Each row gives minimum direct gap and electron affinity for one of 7 films with (0001) faces that contain oxygen. The numbers were calculated with PBE+D3(BJ), using CP2K. Structure relaxation was done separately, with PBE.

```
crystal       crystal structure    film  minimum direct gap (eV)  electron affinity (eV)
In2O3(0001)                R-3c   4.9 Å                     1.16                   4.526
GaInO3(0001)                R-3  14.3 Å                     1.56                   4.651
ZnSnO3(0001)                R-3  19.1 Å                     1.56                   5.516
Lu2O3(0001)               P-3m1   5.8 Å                     3.67                   3.039
SiO2(0001)               P3_221   5.5 Å                     3.97                   4.487
La2O3(0001)               P-3m1  18.5 Å                     4.05                   1.586
MgSiO3(0001)                R-3   9.1 Å                     4.52                   0.912
```

A larger minimum direct gap mostly goes with a smaller electron affinity here. An example against the trend: ZnSnO3(0001) has a minimum direct gap of 1.56 eV, In2O3(0001) one of 1.16 eV. The electron affinity of ZnSnO3(0001) is 5.516 eV, which is larger than 4.526 eV for In2O3(0001). The largest electron affinity in the table belongs to ZnSnO3(0001), at 5.516 eV. The smallest belongs to MgSiO3(0001), at 0.912 eV.